Maximum zone-centre phonon frequency without LO shift, Young's modulus and formation energy in a set of crystals of space group P6/mmm

The table below lists the maximum zone-centre phonon frequency without LO shift, Young's modulus and formation energy of 7 crystals of space group P6/mmm, calculated with SevenNet-0 in SevenNet.

| crystal | max. phonon at Γ, no LO shift (cm⁻¹) | Young's modulus (GPa) | formation energy (eV/atom) |
|---|---|---|---|
| CaLi5 | 314.50 | 24.1 | 0.017 |
| SrGdCu10 | 270.18 | 88.6 | -0.126 |
| LaH2F | 1177.48 | 60.1 | -1.692 |
| NbFe6Sn6 | 262.74 | 40.8 | -0.012 |
| Mn3ZnGe2 | 301.42 | 86.3 | -0.029 |
| ThCo2H2 | 694.00 | 64.5 | -0.236 |
| TiB2 | 788.21 | 351.7 | -1.096 |

Ordering the crystals by maximum zone-centre phonon frequency without LO shift shows that the formation energy mostly runs the other way. Those with a higher maximum zone-centre phonon frequency without LO shift usually have a lower formation energy. A counterexample is provided by CaLi5 and SrGdCu10. The former has the higher maximum zone-centre phonon frequency without LO shift, 314.50 cm⁻¹ as opposed to 270.18 cm⁻¹, but the higher formation energy, 0.017 eV/atom as opposed to -0.126 eV/atom. Of all crystals listed, CaLi5 shows the highest formation energy (0.017 eV/atom). At the other end of the range stands LaH2F, with -1.692 eV/atom.